Each row holds one of 8 crystals of space group P4mm that contain oxygen, with its minimum direct gap and volume per atom as calculated by WC in SIESTA.

```
crystal    minimum direct gap (eV)  volume per atom (Å³)
PbZrO3                       2.530                14.420
SnPbO3                       1.605                14.103
Ba2ZrTiO6                    2.377                13.780
KNbO3                        2.300                12.848
BaTiO3                       2.152                12.733
BaSrTi2O6                    2.187                12.305
SrTi2PbO6                    2.344                12.074
SrCaTi2O6                    2.385                11.687
```

Across these crystals, the volume per atom and the minimum direct gap do not relate in any obvious pattern. The 3 crystals that contain strontium have a mean volume per atom of 12.022 Å³. The others average 13.577 Å³. PbZrO3 has the largest volume per atom in the table, at 14.420 Å³, and SrCaTi2O6 has the smallest, at 11.687 Å³.